Calculations with r2SCAN in VASP 6.6.1 gave the maximum shift of a host atom, gap between filled and empty levels, outward shift of the neighbours and defect formation energy of the 14 point defects in crystals that contain mercury listed here.

```
crystal	crystal structure	defect	max. shift of a host atom (Å)	gap between filled and empty levels (eV)	mean outward shift of neighbours (Å)	defect formation energy (eV)
ZnHgSe2	R3m	Hg-on-Zn antisite, cell of 28 atoms	0.2	0.137	0.2	1.105
CdHgTeSe	Pmm2	Te-on-Hg antisite, cell of 32 atoms	0.5	0.344	0.1	1.831
Cd2HgTe2Se	P3m1	Se vacancy, cell of 23 atoms	0.8	0.718	0.0	2.873
HgCdTe2	P3m1	Te vacancy (next to 1 Cd and 3 Hg), cell of 35 atoms	0.9	0.445	-0.4	2.266
ZnCd2HgTe4	P3m1	Hg-on-Zn antisite, cell of 32 atoms	0.2	0.548	0.1	0.614
Hg2SeS	P3m1	S-on-Se antisite, cell of 36 atoms	0.1	0.000	-0.1	0.068
ZnHgS2	P3m1	Hg-on-Zn antisite, cell of 36 atoms	0.2	0.742	0.2	1.466
MgHgTe2	R3m	Mg vacancy, cell of 27 atoms	0.3	0.000	-0.2	3.866
Zn5HgSe6	Pm	Se vacancy (site 3 of 6), cell of 23 atoms	1.0	1.113	-0.2	4.138
Hg6Te3Se2S	P3m1	Hg vacancy (site 6 of 6), cell of 35 atoms	0.3	0.000	-0.2	1.656
Cd3Hg3Se4S2	P3m1	Hg vacancy (site 2 of 3), cell of 35 atoms	0.3	0.000	-0.2	2.232
HgPb3Te3Se	Amm2	Pb-on-Se antisite, cell of 32 atoms	0.3	0.000	0.1	2.059
Mg2CdHgTe4	Pm	Te-on-Hg antisite, cell of 32 atoms	0.3	0.940	0.2	1.848
HgPbTeS	R3m	Pb-on-Hg antisite, cell of 32 atoms	0.3	0.000	0.1	-0.133
```

The crystals with the larger maximum shift of a host atom generally also had the higher defect formation energy. The tendency did not hold for the Pb-on-Hg antisite in HgPbTeS and the Hg-on-Zn antisite in ZnHgS2. With a larger maximum shift of a host atom (0.3 Å against 0.2 Å), the Pb-on-Hg antisite in HgPbTeS nevertheless had the lower defect formation energy of the two (−0.133 eV against 1.466 eV).

Divided into the 5 crystals that contain sulfur and the remaining ones, the table gave mean values of defect formation energy of 1.058 eV and 2.289 eV. Of the crystals listed, the Se vacancy in Zn5HgSe6 had the highest defect formation energy, 4.138 eV, and the Pb-on-Hg antisite in HgPbTeS had the lowest defect formation energy, −0.133 eV.